For 10 crystals that contain aluminium, the effective hole mass and band gap below were computed with PBEsol using GPAW.

\begin{tabular}{lrrr}
\hline
crystal & structure & hole mass (mₑ) & band gap (eV) \\
\hline
Al5InN6 & Cm & 0.883 & 2.46 \\
ScAl3Cd2O8 & R-3m & 1.114 & 2.43 \\
Y2Al3GaN6 & Cm & 1.365 & 2.12 \\
NbAlSn2O6 & Amm2 & 0.478 & 1.40 \\
Al6AsP5 & Cm & 0.325 & 1.40 \\
Al5InAs3P3 & P1 & 0.268 & 1.36 \\
Sc3AlInN5 & Cm & 0.583 & 1.11 \\
Al2GaBAs4 & P-42m & 0.178 & 0.48 \\
Al3GaSb3As & Cm & 0.131 & 0.41 \\
Al2In3SbP4 & Cm & 0.323 & 0.37 \\
\hline
\end{tabular}

Al5InN6 has the largest band gap in the table, 2.46 eV, and Al2In3SbP4 the smallest, 0.37 eV. In most pairs of crystals, the one with the larger band gap also has the larger effective hole mass. The trend fails for Al5InN6 against Y2Al3GaN6. With the larger band gap (2.46 eV against 2.12 eV), Al5InN6 has the smaller effective hole mass (0.883 mₑ against 1.365 mₑ). The 3 crystals that contain nitrogen average 1.90 eV in band gap, the others 1.12 eV. Measured band gaps are usually larger than those from PBEsol.